Calculated Young's modulus, elastic constant C33, elastic constant C13 and volume per atom for crystals that contain copper

Below you'll find Young's modulus, elastic constant C33, elastic constant C13 and volume per atom for 11 crystals that contain copper. These are calculated values (PET-OMAD-S, run in UPET 0.3.1).

| crystal | structure | Young's modulus (GPa) | C33 (GPa) | C13 (GPa) | volume per atom (Å³) |
|---|---|---|---|---|---|
| In3CuSb2Se2 | P-4m2 | 48.26 | 53.6 | 41 | 29.0 |
| HfCuAgHgS4 | I-4 | 41.80 | 79.2 | 62 | 22.0 |
| ZnCu2GeSe4 | I-42m | 69.99 | 88.0 | 56 | 21.4 |
| TaNbCu6S8 | P-42m | 62.70 | 94.9 | 16 | 20.0 |
| CuBTe2 | I-42d | 104.40 | 105.0 | 61 | 21.3 |
| SrCu2Se2 | I4/mmm | 64.33 | 111.9 | 45 | 19.4 |
| CuAgPdBi | P3m1 | 41.19 | 145.4 | 97 | 18.4 |
| InCu2Au | P-3m1 | 67.59 | 174.7 | 100 | 15.7 |
| Zr2ZnCuSi4 | P-4m2 | 211.63 | 177.3 | 78 | 15.3 |
| YCu5 | P6/mmm | 121.37 | 194.1 | 81 | 14.3 |
| ZnCu6Ge | P-6m2 | 121.93 | 228.5 | 91 | 12.0 |

- The largest volume per atom here belongs to In3CuSb2Se2, at 29.0 Å³. The smallest volume per atom belongs to ZnCu6Ge, at 12.0 Å³.
- The elastic constant C33 and the volume per atom tend to move in opposite directions here. Where the elastic constant C33 is higher, the volume per atom is usually smaller.
- One exception is CuBTe2 compared with TaNbCu6S8: the elastic constant C33 of CuBTe2 is higher (105.0 GPa against 94.9 GPa), but its volume per atom is larger, at 21.3 Å³ against 20.0 Å³.
- The mean volume per atom is 23.3 Å³ among the 3 crystals that contain selenium and 17.4 Å³ among the remaining ones.